Calculated values of band gaps are tabulated for 7 crystals of space group I-42d. The method is HSE06 and the unnamed program. Before these calculations, the structures were relaxed with r2SCAN. The mean atomic mass is not a calculated result. It follows from the formula.

| crystal | mean atomic mass (u) | band gap (eV) |
|---|---|---|
| ZnSnAs2 | 83.5 | 0.70 |
| ZnSnN2 | 53.0 | 1.18 |
| Sn3Bi | 141.3 | 0.00 |
| ZnSnSb2 | 106.9 | 0.49 |
| Sn3Sb | 119.5 | 0.00 |
| SiSn3 | 96.1 | 0.00 |
| ZnSiSb2 | 84.2 | 1.16 |

- There is a general tendency for the band gap to decrease as the mean atomic mass increases.
- The tendency does not hold for ZnSnSb2 and SiSn3. Although ZnSnSb2 has the higher mean atomic mass of the two (106.9 u, 96.1 u), its band gap of 0.49 eV is larger than the 0.00 eV of SiSn3.
- For the 4 crystals that contain zinc, the mean band gap is 0.88 eV. The remaining crystals give 0.00 eV.